## Volumes per atom of crystals of three elements: calculated values

I calculated the volumes per atom of 7 crystals of three elements with PBE, using the unnamed code, and the values are collected below. I list the mean atomic mass for reference. It comes from the formula, not from the calculations.

```
crystal            mean atomic mass (u)  volume per atom (Å³)
TaPd2Ge3 (P6/mmm)                   102                  27.5
TlPdIr (P-62m)                      168                  18.6
Cu5Au8Ru7 (P1)                      130                  15.2
Nb2SiO3 (Amm2)                       44                  14.1
TiSn2O6 (C2)                         42                  12.6
MgNb2O4 (spinel)                     39                  11.8
Cr2AlC (P6_3/mmc)                    36                  11.1
```

At the top of the range in volume per atom is TaPd2Ge3 with 27.5 Å³, at the bottom Cr2AlC with 11.1 Å³. In general, where the mean atomic mass is higher, the volume per atom tends to be larger too. TlPdIr and TaPd2Ge3 go against this. TlPdIr has the higher mean atomic mass of the two (168 u against 102 u), but its volume per atom of 18.6 Å³ is smaller than the 27.5 Å³ of TaPd2Ge3. The mean volume per atom is 12.8 Å³ for the 3 crystals that contain oxygen and 18.1 Å³ for the remaining ones.